The table below lists the distance to the site's neighbours, maximum gap near the Fermi level and change in volume per atom of 12 indium-doped crystals, calculated with PBEsol in the unnamed plane-wave code.

| crystal | crystal structure | defect | mean distance to neighbours (Å) | max. gap near the Fermi level (eV) | change in volume (%) |
|---|---|---|---|---|---|
| SrSiO3 | C2/c | In-doped, cell of 30 atoms | 2.03 | 3.691 | 3.03 |
| SiGe5N8 | Pm | In-doped, cell of 28 atoms | 2.04 | 2.187 | 3.48 |
| LiTaO3 | R3c | In-doped, cell of 40 atoms | 2.12 | 3.461 | 1.44 |
| GeNi2O4 | spinel | In-doped, cell of 28 atoms | 2.14 | 0.518 | 3.65 |
| Mg5ZnO6 | Amm2 | In-doped, cell of 48 atoms | 2.15 | 1.615 | 2.29 |
| MgSnO3 | R-3 | In-doped, cell of 40 atoms | 2.17 | 2.621 | 0.48 |
| Zn3CdSe2S2 | Cm | In-doped, +2.4% biaxial strain in the (11-20) plane, cell of 32 atoms | 2.65 | 0.865 | 1.48 |
| MgZnCd2TeS3 | Pm | In-doped, cell of 32 atoms | 2.66 | 0.932 | 1.18 |
| MgCd2Se3 | Cmc2_1 | In-doped, cell of 24 atoms | 2.69 | 0.789 | 2.17 |
| ZnCd4Te4Se | I-4m2 | In-doped, cell of 50 atoms | 2.86 | 0.478 | 0.78 |
| Mg2Zn2Hg3Te7 | Cm | In-doped, cell of 28 atoms | 2.88 | 0.300 | 2.69 |
| MgZn2Te3 | Imm2 | In-doped, cell of 30 atoms | 2.90 | 1.218 | 2.71 |

The maximum gap near the Fermi level mostly falls as the distance to the site's neighbours rises. In-doped MgZn2Te3 does not fit this tendency. Its distance to the site's neighbours is larger than that of In-doped GeNi2O4 (2.90 Å against 2.14 Å), yet its maximum gap near the Fermi level is larger (1.218 eV against 0.518 eV). On average, the maximum gap near the Fermi level comes to 2.381 eV for the 5 crystals that contain oxygen and to 0.967 eV for the remaining ones.